Substitution energy, distance to the site's neighbours and change in volume per atom calculated for point defects in crystals that contain indium

Using VASP 6.6.1 with N12, we computed the substitution energy, distance to the site's neighbours and change in volume per atom of 7 point defects in crystals that contain indium. The results are listed in the table.

| crystal | crystal structure | defect | substitution energy (eV) | mean distance to neighbours (Å) | change in volume (%) |
|---|---|---|---|---|---|
| InAs | zinc blende | Sr-doped, cell of 32 atoms | 0.40 | 2.9205 | 2.5 |
| ScInSe2 | R3m | Br-doped, cell of 28 atoms | −0.04 | 2.7772 | 1.7 |
| Al5InSb3As3 | P3m1 | Pb-doped, cell of 48 atoms | 1.27 | 2.7518 | 1.1 |
| CuInS2 | P-4m2 | As-doped, cell of 32 atoms | 1.44 | 2.4412 | 0.9 |
| InAgO2 | R-3m | Hg-doped, cell of 28 atoms | 4.35 | 2.3418 | 1.5 |
| Ti2InN | P6_3/mmc | B-doped, cell of 32 atoms | 1.76 | 2.1360 | 1.2 |
| TaInO4 | P2/c | Zn-doped, cell of 24 atoms | 2.63 | 2.1309 | −1.0 |

When the crystals were compared, those with a larger distance to the site's neighbours mostly had a lower substitution energy. This did not hold for Sr-doped InAs and Br-doped ScInSe2. The distance to the site's neighbours of Sr-doped InAs was larger, 2.9205 Å against 2.7772 Å, yet its substitution energy was higher, 0.40 eV against −0.04 eV. Of all the crystals in the table, Hg-doped InAgO2 had the highest substitution energy (4.35 eV), and Br-doped ScInSe2 had the lowest substitution energy (−0.04 eV).